The table below gives the mean nearest-neighbour distance, maximum zone-centre phonon frequency without LO shift and minimum optical phonon frequency of 11 crystals of space group R-3m, which I calculated with PET-MAD-S 1.6 in UPET. Note on the table: the mean atomic mass is taken from the formula and is not a calculated quantity.

| crystal | mean nearest-neighbour distance (Å) | max. phonon at Γ, no LO shift (cm⁻¹) | min. optical phonon at Γ (cm⁻¹) | mean atomic mass (u) |
|---|---|---|---|---|
| TaNbC2 | 2.2295 | 609 | 80 | 74.5 |
| SrPbF4 | 2.5215 | 302 | 67 | 61.8 |
| Sn2Pb3Se3S2 | 3.0015 | 222 | 11 | 116.0 |
| CaCN2 | 1.5388 | 1994 | 253 | 20.0 |
| AlGaAu6F12 | 2.0346 | 611 | −101 | 75.3 |
| Zr4HfN5 | 2.2799 | 492 | 89 | 61.3 |
| Li4InAuSn2 | 2.7807 | 358 | 36 | 72.1 |
| CaAs2C | 2.0627 | 1175 | 81 | 50.5 |
| Zn5TeS4 | 2.5422 | 295 | 14 | 58.3 |
| NaInBr4 | 2.8008 | 247 | −92 | 76.2 |
| TiNbSi2 | 2.5332 | 404 | 195 | 49.2 |

- On the whole, the mean nearest-neighbour distance falls as the maximum zone-centre phonon frequency without LO shift rises, though not for every pair.
- Li4InAuSn2 goes against this. Its maximum zone-centre phonon frequency without LO shift is higher than that of SrPbF4 (358 cm⁻¹ against 302 cm⁻¹), yet its mean nearest-neighbour distance is larger (2.7807 Å against 2.5215 Å).
- Sn2Pb3Se3S2 has the largest mean nearest-neighbour distance in the table, at 3.0015 Å, and CaCN2 the smallest, at 1.5388 Å.

Negative values in the phonon frequency table stand for imaginary frequencies. Where one appears, I take it to mean that the structure is unstable as given.